Elastic constant C13, density and transverse speed of sound of crystals that contain iron: calculated values

Calculations with PET-OMAD-S in UPET were made for 8 crystals that contain iron, and the elastic constant C13, density and transverse speed of sound obtained from them are listed below.

```
crystal,C13 (GPa),density (g/cm³),transverse speed of sound (km/s)
ZrFe2Si2 (I4/mmm),146,6.405,3.602
SrFe2P2 (I4/mmm),62,5.498,3.236
CaFe2As2 (I4/mmm),59,6.337,3.128
BaFe2P2 (I4/mmm),45,5.984,3.004
NaFeAs (P4/nmm),31,4.961,2.495
BaFe2As2 (I4/mmm),62,6.997,2.390
Sc2Fe (I4/mcm),60,4.526,2.187
Zr2Fe (I4/mcm),78,7.354,1.843
```

No clear relation between the elastic constant C13 and the transverse speed of sound appeared in this table. The crystals CaFe2As2 and Sc2Fe had nearly the same elastic constant C13, 59 GPa and 60 GPa, but clearly different values of the transverse speed of sound: 3.128 km/s and 2.187 km/s. The transverse speed of sound ranged from 1.843 km/s for Zr2Fe to 3.602 km/s for ZrFe2Si2.